Calculated volume per atom and density for crystals of four elements

Listed below are the volume per atom and density of 8 crystals of four elements. All values were calculated with PBEsol using Quantum ESPRESSO.

```
crystal              volume per atom (Å³)  density (g/cm³)
Co4NiCu2Ir (P2/m)                  11.235            11.34
Sr2TiTaO6 (P4/mmm)                 12.456             6.67
MnFeNiPd (P4mm)                    12.511             9.15
Re2WMoO12 (P4mm)                   13.438             6.52
Al2InSbN4 (Pm)                     13.487             5.33
Li2VCuS4 (P-42m)                   22.892             2.33
MgHg2SeS2 (P3m1)                   25.608             6.14
Cs2LiAsBr6 (P4/mmm)                31.335             4.38
```

Co4NiCu2Ir has the highest density of the table, 11.34 g/cm³, and Li2VCuS4 the lowest, 2.33 g/cm³. Where the density is higher, the volume per atom is usually smaller.

An exception is MnFeNiPd: its density is higher than that of Sr2TiTaO6 (9.15 g/cm³ against 6.67 g/cm³), yet its volume per atom is larger (12.511 Å³ against 12.456 Å³). A mean atomic mass of 69 u is found for MnFeNiPd, compared with 50 u for Sr2TiTaO6. This difference outweighs the larger volume per atom of MnFeNiPd, and so MnFeNiPd is the denser of the two.